**Chromium-doped crystals compared by maximum atomic spin moment and substitution energy**

Below are 11 chromium-doped crystals with their maximum atomic spin moment and substitution energy, as calculated using VASP 6.6.1 with rev-vdW-DF2.

| crystal | crystal structure | defect | max. spin moment of an atom (μB) | substitution energy (eV) |
|---|---|---|---|---|
| PtSnS4 | P3m1 | Cr-doped, cell of 24 atoms | 2.57 | 0.1 |
| NiTe2 | C2/m | Cr-doped, −0.75% biaxial strain in the (10-10) plane, cell of 24 atoms | 2.70 | 0.7 |
| FeI2 | CdI2 type | Cr-doped, cell of 24 atoms | 3.33 | −0.5 |
| HfVS4 | P-3m1 | Cr-doped, cell of 24 atoms | 2.56 | 0.9 |
| Pt3Se5S | P3m1 | Cr-doped, cell of 36 atoms | 2.81 | −0.4 |
| PtSnSe4 | P-3m1 | Cr-doped, cell of 24 atoms | 2.69 | −0.5 |
| GeSe2 | CdI2 type | Cr-doped, cell of 27 atoms | 2.42 | −0.9 |
| TaPtSe4 | P-3m1 | Cr-doped, cell of 24 atoms | 2.69 | −0.2 |
| PtSe2 | CdI2 type | Cr-doped, cell of 27 atoms | 2.73 | −0.1 |
| NbSnS4 | P3m1 | Cr-doped, cell of 24 atoms | 2.65 | 1.4 |
| ZrTaTe4 | P-3m1 | Cr-doped, cell of 24 atoms | 2.72 | 0.5 |

Across these crystals, maximum atomic spin moment shows no clear dependence on substitution energy. At the top of the substitution energy range sits Cr-doped NbSnS4 with 1.4 eV. At the bottom is Cr-doped GeSe2 with −0.9 eV.